Density, lattice parameter a and band gap of crystals with the spinel structure that contain oxygen

Density, lattice parameter a and band gap of 15 crystals with the spinel structure that contain oxygen, from PBE calculations in VASP 6.6.1. Mean atomic mass: from the formula, not from the calculations.

```
crystal  density (g/cm³)  mean atomic mass (u)   a (Å)  band gap (eV)
MgAl2O4              3.5                 20.32   8.166          5.128
Na2WO4               4.9                 41.97   9.250          4.924
K2WO4                4.2                 46.58  10.110          4.774
Rb2WO4               4.8                 59.82  10.500          4.391
MgGa2O4              5.0                 32.54   8.457          3.092
CaBi2O4              6.9                 74.58  10.014          1.747
MgRh2O4              6.1                 42.02   8.622          1.083
MnGa2O4              5.5                 36.91   8.546          0.869
CdRh2O4              7.2                 54.60   8.892          0.765
LiTi2O4              3.7                 23.81   8.450          0.000
Cr2NiO4              5.2                 32.38   8.340          0.000
Cr2FeO4              5.0                 31.98   8.396          0.000
Co2CuO4              6.1                 35.06   8.124          0.000
In2CuO4              6.4                 51.03   9.051          0.000
CdFe2O4              5.6                 41.16   8.815          0.000
```

Where lattice parameter a is larger, mean atomic mass is mostly higher as well. An exception is LiTi2O4: its lattice parameter a is larger than that of Co2CuO4 (8.450 Å against 8.124 Å), yet its mean atomic mass is lower (23.81 u against 35.06 u). With one element replaced down its group (Na2WO4 9.250 Å, K2WO4 10.110 Å, Rb2WO4 10.500 Å), lattice parameter a goes up at each step.

Densities here are likely slightly too low, since PBE usually overestimates volumes slightly.